Calculated distance to the site's neighbours and change in volume per atom of aluminium-doped crystals

Listed below are 9 aluminium-doped crystals together with their distance to the site's neighbours and change in volume per atom. Each value comes from a calculation with PBEsol in the unnamed code.

| crystal | crystal structure | defect | mean distance to neighbours (Å) | change in volume (%) |
|---|---|---|---|---|
| GeSn5 | Cm | Al-doped, cell of 24 atoms | 2.669 | -1.7 |
| GaIn4Sb3As2 | Cm | Al-doped, cell of 30 atoms | 2.620 | -1.2 |
| Si2Ge3Sn | P3m1 | Al-doped, cell of 48 atoms | 2.444 | -1.2 |
| Mg3Ni3As4 | P-43m | Al-doped, cell of 30 atoms | 2.685 | -0.5 |
| CoPtO2 | R-3m | Al-doped, cell of 28 atoms | 1.920 | -0.4 |
| SiGe | R3m | Al-doped, +0.5% biaxial strain in the (0001) plane, cell of 32 atoms | 2.438 | 0.3 |
| CoNi3Si4 | Pm | Al-doped, cell of 32 atoms | 2.457 | 0.4 |
| SiC | zinc blende | Al-doped, cell of 54 atoms | 1.976 | 0.6 |
| Si2GeN4 | Pm | Al-doped, cell of 42 atoms | 1.851 | 1.1 |

The change in volume per atom and the distance to the site's neighbours mostly move in opposite directions. A crystal with a larger change in volume per atom usually has a smaller distance to the site's neighbours. Comparing Al-doped CoNi3Si4 with Al-doped CoPtO2 shows an exception. The change in volume per atom of Al-doped CoNi3Si4 is larger (0.4 % against -0.4 %), while its distance to the site's neighbours is larger (2.457 Å against 1.920 Å). At the upper end of the distance to the site's neighbours values is Al-doped Mg3Ni3As4, with 2.685 Å. At the lower end is Al-doped Si2GeN4, with 1.851 Å.